**Calculated band gap, ionisation energy and electron affinity of films with (010) faces that contain arsenic**

The table lists the band gap, ionisation energy and electron affinity of 13 films with (010) faces that contain arsenic, calculated with PBEsol in VASP.

```json
[
  {"crystal": "BaGa2As2(010)", "crystal structure": "P2_1/c", "film": "4.9 Å", "band gap (eV)": 0.6, "ionisation energy (eV)": 3.5, "electron affinity (eV)": 2.949},
  {"crystal": "Ga3SbAs2(010)", "crystal structure": "Imm2", "film": "12.4 Å", "band gap (eV)": 0.5, "ionisation energy (eV)": 4.6, "electron affinity (eV)": 4.054},
  {"crystal": "CdAs(010)", "crystal structure": "Pbca", "film": "3.9 Å", "band gap (eV)": 0.8, "ionisation energy (eV)": 4.6, "electron affinity (eV)": 3.776},
  {"crystal": "Cd2AsP(010)", "crystal structure": "–", "film": "8 Å, P at the surface", "band gap (eV)": 0.7, "ionisation energy (eV)": 4.7, "electron affinity (eV)": 4.093},
  {"crystal": "In3As2P(010)", "crystal structure": "Imm2", "film": "19.2 Å", "band gap (eV)": 0.5, "ionisation energy (eV)": 4.9, "electron affinity (eV)": 4.411},
  {"crystal": "Ga6As5P(010)", "crystal structure": "Cm", "film": "11.9 Å", "band gap (eV)": 0.8, "ionisation energy (eV)": 5.0, "electron affinity (eV)": 4.116},
  {"crystal": "Ga2InAsP2(010)", "crystal structure": "Imm2", "film": "8.0 Å", "band gap (eV)": 0.8, "ionisation energy (eV)": 5.0, "electron affinity (eV)": 4.165},
  {"crystal": "Al2GaIn2As5(010)", "crystal structure": "Cm", "film": "8.3 Å", "band gap (eV)": 1.0, "ionisation energy (eV)": 5.1, "electron affinity (eV)": 4.093},
  {"crystal": "AlIn3As2P2(010)", "crystal structure": "Cm", "film": "10.4 Å", "band gap (eV)": 0.9, "ionisation energy (eV)": 5.1, "electron affinity (eV)": 4.265},
  {"crystal": "Al2Ga3As5(010)", "crystal structure": "Cm", "film": "6.0 Å", "band gap (eV)": 0.2, "ionisation energy (eV)": 5.2, "electron affinity (eV)": 4.979},
  {"crystal": "AlInAsP(010)", "crystal structure": "Cc", "film": "12.2 Å", "band gap (eV)": 1.2, "ionisation energy (eV)": 5.3, "electron affinity (eV)": 4.161},
  {"crystal": "Ga2AsN(010)", "crystal structure": "Cm", "film": "5.3 Å", "band gap (eV)": 1.2, "ionisation energy (eV)": 5.4, "electron affinity (eV)": 4.208},
  {"crystal": "Al3Ga2As3P2(010)", "crystal structure": "Cm", "film": "7.9 Å", "band gap (eV)": 1.1, "ionisation energy (eV)": 5.4, "electron affinity (eV)": 4.291}
]
```

The ionisation energy mostly rose with the electron affinity across the table. In3As2P(010) (electron affinity 4.411 eV, ionisation energy 4.9 eV) and AlInAsP(010) (electron affinity 4.161 eV, ionisation energy 5.3 eV) did not fit: the crystal with the larger electron affinity had the lower ionisation energy. Across the table, the electron affinity ranged from 2.949 eV for BaGa2As2(010) to 4.979 eV for Al2Ga3As5(010).